The table lists the calculated bulk modulus, transverse speed of sound and Poisson's ratio of 19 crystals that contain nickel, obtained with PBEsol in the unnamed plane-wave code.

```
crystal        structure  bulk modulus (GPa)  transverse speed of sound (km/s)  Poisson's ratio
Ta2Al3Ni            R-3m                 181                               3.6           0.2152
Nb5VNi2            P-4m2                 199                               3.1           0.3133
Sr3NiO4            Pm-3m                 102                               3.2           0.2731
Ni3Cu         Cu3Au type                 215                               3.1           0.3132
NiCu3         Cu3Au type                 184                               2.5           0.3506
NiPdSi2             Pmm2                 179                               2.6           0.3771
Co2NiPt5          I4/mmm                 260                               2.6           0.3008
Ta2Ni3            P4/nmm                 234                               2.5           0.3342
Al3NiCuRh           Amm2                 151                               3.0           0.3320
CeNiAs          P6_3/mmc                 116                               2.6           0.2985
TaNi6Si4           P-6m2                 219                               3.2           0.3279
VCrNi8              P4/m                 246                               3.5           0.3061
InNiAu2           P4/mmm                 155                               1.5           0.3974
ThAl8Ni4          I4/mmm                 135                               3.8           0.2346
Ni4W                I4/m                 266                               3.0           0.3190
NiAu2Sn           P4/mmm                 149                               1.3           0.4229
ZrNiSi4             R-3m                 141                               4.0           0.2729
Ni5SiAs           P4/mmm                 206                               3.0           0.3356
Ni5Cu4Pd3Sn4        Pmmm                 168                               2.3           0.3609
```

No consistent connection between Poisson's ratio and bulk modulus appears in the table. The Poisson's ratio of Ta2Ni3 (0.3342) is close to that of Al3NiCuRh (0.3320), while the bulk modulus is 234 GPa and 151 GPa respectively. Of the crystals listed, Ni4W has the highest bulk modulus (266 GPa) and Sr3NiO4 the lowest bulk modulus (102 GPa).